## Calculated values of net spin moment per atom and degree of spin polarisation near the Fermi level for crystals of space group Immm

Using VASP, PBEsol calculations were carried out for 8 crystals of space group Immm. The table holds their calculated net spin moment per atom and degree of spin polarisation near the Fermi level. The mean atomic masses were derived from the formulas alone.

| crystal | net moment per atom (μB) | degree of spin polarisation (%) | mean atomic mass (u) |
|---|---|---|---|
| CrGe2S3 | 0.667 | 100 | 48.9 |
| Fe3Ni2 | 1.752 | 38 | 57.0 |
| Zr2Ti2CrN5 | 0.264 | 4 | 40.0 |
| BaY2MnO5 | 0.459 | 46 | 50.0 |
| Sr2MnO3 | 0.543 | 21 | 46.4 |
| Ca2FeO3 | 0.417 | 78 | 30.7 |
| Mn2CrSe3 | 2.111 | 5 | 66.5 |
| Ca2CoO3 | 0.184 | 76 | 31.2 |

The net spin moment per atom was largest for Mn2CrSe3, with 2.111 μB, and smallest for Ca2CoO3, with 0.184 μB. Crystals with a higher mean atomic mass mostly had a larger net spin moment per atom as well.

Against this, Zr2Ti2CrN5 had a higher mean atomic mass than Ca2FeO3 (40.0 u and 30.7 u), while its net spin moment per atom was smaller (0.264 μB and 0.417 μB). The mean net spin moment per atom was 0.401 μB for the 4 crystals that contain oxygen and 1.199 μB for all other entries.